### Calculated formation energy and maximum zone-centre phonon frequency without LO shift of crystals that contain aluminium

With r2SCAN in the unnamed plane-wave code, the formation energy and maximum zone-centre phonon frequency without LO shift were calculated for 8 crystals that contain aluminium, and the table collects the results.

\begin{tabular}{lrrr}
\hline
crystal & structure & formation energy (eV/atom) & max. phonon at Γ, no LO shift (cm⁻¹) \\
\hline
Al3In & P-6m2 & 0.1525 & 306 \\
Al2Ga4P3N3 & P3m1 & -0.5454 & 731 \\
Al4Ni3Ru & P4/mmm & -0.7194 & 429 \\
Al2CuAsS2 & I-4m2 & -0.8317 & 457 \\
Al2Ga2GeO8 & C2/m & -2.4807 & 888 \\
Al3GaO6 & R3 & -2.9952 & 744 \\
LuAl2GaO6 & R3 & -3.0491 & 721 \\
ScAlSi2O7 & C2 & -3.2687 & 1103 \\
\hline
\end{tabular}

Of the crystals listed, Al3In has the highest formation energy, at 0.1525 eV/atom, and ScAlSi2O7 the lowest formation energy, at -3.2687 eV/atom. A higher maximum zone-centre phonon frequency without LO shift mostly goes with a lower formation energy. A counterexample is Al2Ga4P3N3, whose maximum zone-centre phonon frequency without LO shift of 731 cm⁻¹ is higher than the 457 cm⁻¹ of Al2CuAsS2, while its formation energy, -0.5454 eV/atom, is higher than the -0.8317 eV/atom found for Al2CuAsS2. Nearly equal in maximum zone-centre phonon frequency without LO shift (731 cm⁻¹ and 744 cm⁻¹), Al2Ga4P3N3 and Al3GaO6 differ clearly in formation energy (-0.5454 eV/atom and -2.9952 eV/atom). Among the crystals, 4 contain oxygen. Their mean formation energy is -2.9484 eV/atom, that of the others -0.4860 eV/atom.